For 9 crystals that contain nitrogen, the table gives degree of spin polarisation near the Fermi level and formation energy. Everything in it was computed with PBE in VASP.

```
crystal     structure  degree of spin polarisation (%)  formation energy (eV/atom)
CrMoN2           R-3m                            37.72                       -0.28
LaVBN          P4/nmm                            37.42                       -0.78
Mn6Co2CN       P4/mmm                            36.75                        0.00
Cu2BrN           P3m1                            28.11                        0.43
TiCrMoN3         P3m1                            21.10                       -0.78
ZrTi2Cr2N5        R3m                            20.81                       -1.19
HfTi2Cr2N5        R3m                            19.57                       -1.21
ZrTi2TaVN5       Imm2                            16.28                       -1.40
HfNbCr2N2        P4mm                             2.75                       -0.95
```

The degree of spin polarisation near the Fermi level ranges from 2.75 % for HfNbCr2N2 up to 37.72 % for CrMoN2. Broadly, the crystals with a higher degree of spin polarisation near the Fermi level are the ones with a higher formation energy, though there are exceptions.

One exception is CrMoN2 compared with Cu2BrN: the degree of spin polarisation near the Fermi level of CrMoN2 is higher (37.72 % against 28.11 %), but its formation energy is lower, at -0.28 eV/atom against 0.43 eV/atom. With 37.42 % and 36.75 %, LaVBN and Mn6Co2CN are almost level in degree of spin polarisation near the Fermi level. Their formation energy is another matter: -0.78 eV/atom against 0.00 eV/atom.